For 11 point defects in crystals that contain nickel, the outward shift of the neighbours, density of states near the Fermi level and maximum shift of a host atom were calculated with PBEsol. The calculations were done in VASP. The table shows the results.

<table>
<tr><th>crystal</th><th>crystal structure</th><th>defect</th><th>mean outward shift of neighbours (Å)</th><th>DOS within 0.4 eV of the Fermi level (states/eV per atom)</th><th>max. shift of a host atom (Å)</th></tr>
<tr><td>InNi2AuBi</td><td>P3m1</td><td>Bi-on-Ni antisite (next to 3 Au, 3 Bi, 2 In and 3 Ni), cell of 30 atoms</td><td>0.17</td><td>0.5</td><td>0.42</td></tr>
<tr><td>In3Ni2</td><td>P-3m1</td><td>In vacancy (6-fold site), cell of 29 atoms</td><td>0.07</td><td>0.4</td><td>0.22</td></tr>
<tr><td>LuAlNiRe</td><td>F-43m</td><td>Lu-on-Re antisite, cell of 32 atoms</td><td>0.17</td><td>0.7</td><td>0.20</td></tr>
<tr><td>Al2NiCuPt</td><td>P3m1</td><td>Cu vacancy, cell of 29 atoms</td><td>-0.05</td><td>0.5</td><td>0.14</td></tr>
<tr><td>Al3Ni4Sn</td><td>Im-3m</td><td>Al-on-Ni antisite, cell of 32 atoms</td><td>0.11</td><td>0.3</td><td>0.11</td></tr>
<tr><td>Al3Ni2Cu</td><td>P4mm</td><td>Cu-on-Al antisite (next to 8 Al, 1 Cu and 5 Ni), cell of 24 atoms</td><td>-0.02</td><td>0.4</td><td>0.11</td></tr>
<tr><td>NiW</td><td>P4/mmm</td><td>Ni vacancy, cell of 31 atoms</td><td>-0.01</td><td>0.9</td><td>0.10</td></tr>
<tr><td>V2CoNiSi2</td><td>P-4m2</td><td>Co-on-Si antisite, cell of 24 atoms</td><td>0.08</td><td>0.4</td><td>0.09</td></tr>
<tr><td>La2MgNi2</td><td>P4/mbm</td><td>Ni vacancy, cell of 29 atoms</td><td>0.04</td><td>0.8</td><td>0.09</td></tr>
<tr><td>Li2InNi</td><td>F-43m</td><td>Ni vacancy, cell of 31 atoms</td><td>0.00</td><td>0.4</td><td>0.06</td></tr>
<tr><td>TaNiSi</td><td>half-Heusler</td><td>Si-on-Ni antisite, cell of 24 atoms</td><td>0.01</td><td>0.6</td><td>0.03</td></tr>
</table>

Of all crystals in the table, the Ni vacancy in NiW has the highest density of states near the Fermi level, at 0.9 states/eV per atom. The Al-on-Ni antisite in Al3Ni4Sn has the lowest density of states near the Fermi level, at 0.3 states/eV per atom. I could not find a clear trend between the density of states near the Fermi level and the outward shift of the neighbours in this table.